This table covers 10 elemental crystals. Their mean nearest-neighbour distance and density were calculated in GPAW 26.7.0 at the PBEsol+D3(BJ) level.

<table>
<tr><th>crystal</th><th>structure</th><th>mean nearest-neighbour distance (Å)</th><th>density (g/cm³)</th></tr>
<tr><td>Al</td><td>bcc</td><td>2.7465</td><td>2.809</td></tr>
<tr><td>Sn</td><td>diamond</td><td>2.7944</td><td>5.868</td></tr>
<tr><td>Zn</td><td>R-3m</td><td>2.6408</td><td>8.085</td></tr>
<tr><td>Zn</td><td>hcp</td><td>2.6036</td><td>8.165</td></tr>
<tr><td>Ge</td><td>diamond</td><td>2.4414</td><td>5.383</td></tr>
<tr><td>Au</td><td>fcc</td><td>2.8699</td><td>19.570</td></tr>
<tr><td>Al</td><td>P6_3/mmc</td><td>2.7944</td><td>2.860</td></tr>
<tr><td>Mg</td><td>fcc</td><td>3.1190</td><td>1.881</td></tr>
<tr><td>C</td><td>diamond</td><td>1.5334</td><td>3.593</td></tr>
<tr><td>Al</td><td>fcc</td><td>2.8059</td><td>2.868</td></tr>
</table>

For these crystals, knowing the mean nearest-neighbour distance says little about the density. In this set, the mean nearest-neighbour distance is largest for Mg (3.1190 Å) and smallest for C (1.5334 Å).